We consider 6 crystals that contain oxygen. Their band gaps, given in the table, are results of revPBE+D3(BJ) calculations carried out in CP2K 2026.2. It should be mentioned that the crystal structures had been relaxed with LDA before these values were calculated. It should be kept in mind that the mean atomic mass follows from the formula alone and is not a computed result.

| crystal | structure | band gap (eV) | mean atomic mass (u) |
|---|---|---|---|
| SiGeO4 | Pc | 4.878 | 27 |
| Ba2SbPO6 | Fm-3m | 1.936 | 52 |
| LiAsO3 | R-3 | 3.666 | 26 |
| SiO2 | Ima2 | 5.880 | 20 |
| CeO2 | I4_1/amd | 1.550 | 57 |
| InHO2 | Pmn2_1 | 2.362 | 37 |

A general tendency may be observed here: the higher the mean atomic mass, the smaller, as a rule, the band gap. One exception is SiGeO4. Its mean atomic mass of 27 u exceeds the 26 u of LiAsO3, while its band gap, at 4.878 eV, is larger than that of LiAsO3, at 3.666 eV. The band gap is largest for SiO2, which reaches 5.880 eV, and smallest for CeO2, which has 1.550 eV.

It is well known that revPBE+D3(BJ) tends to give band gaps smaller than those measured.